# Density of states near the Fermi level, net spin moment per atom and Fermi velocity of crystals of two elements

Density of states near the Fermi level, net spin moment per atom and Fermi velocity, calculated with LDA in VASP, for 19 crystals of two elements. Values are below. Structures were relaxed beforehand with a different method, PBE.

| crystal | DOS within 0.2 eV of the Fermi level (states/eV per atom) | net moment per atom (μB) | mean Fermi velocity (×10⁵ m/s) |
|---|---|---|---|
| Fe3Co (Cmmm) | 1.0 | 2.2 | 2.893 |
| FeCo (CsCl type) | 0.9 | 2.2 | 3.245 |
| MnFe2 (CdI2 type) | 1.5 | 1.6 | 2.525 |
| AlFe3 (Fm-3m) | 1.0 | 1.4 | 2.242 |
| MnAu2 (I4/mmm) | 0.4 | 1.3 | 7.296 |
| FeNi3 (Cu3Au type) | 0.9 | 1.2 | 2.850 |
| Fe3Si (Fm-3m) | 1.0 | 1.2 | 1.897 |
| CoRh (WC type) | 1.4 | 1.1 | 3.072 |
| FeNi3 (R-3m) | 1.3 | 1.1 | 2.457 |
| CrSi (P6_3/mmc) | 1.0 | 0.8 | 1.866 |
| Ni3Pd (Cu3Au type) | 1.8 | 0.6 | 2.427 |
| CoAg3 (P-6m2) | 0.9 | 0.4 | 3.788 |
| CoCu3 (P-6m2) | 0.7 | 0.4 | 3.899 |
| VPt3 (Cu3Au type) | 1.2 | 0.3 | 2.522 |
| Ni3Sn (R-3m) | 1.5 | 0.2 | 1.726 |
| TaMn (Cmmm) | 1.1 | 0.2 | 3.611 |
| NiCu (C2/m) | 1.1 | 0.1 | 2.342 |
| NiO (rock salt) | 1.0 | 0.0 | 3.982 |
| FeO (NiAs type) | 0.9 | 0.0 | 1.771 |

8 crystals contain iron. Their mean net spin moment per atom is 1.4 μB. The others average 0.5 μB. No clear link between net spin moment per atom and Fermi velocity in this table.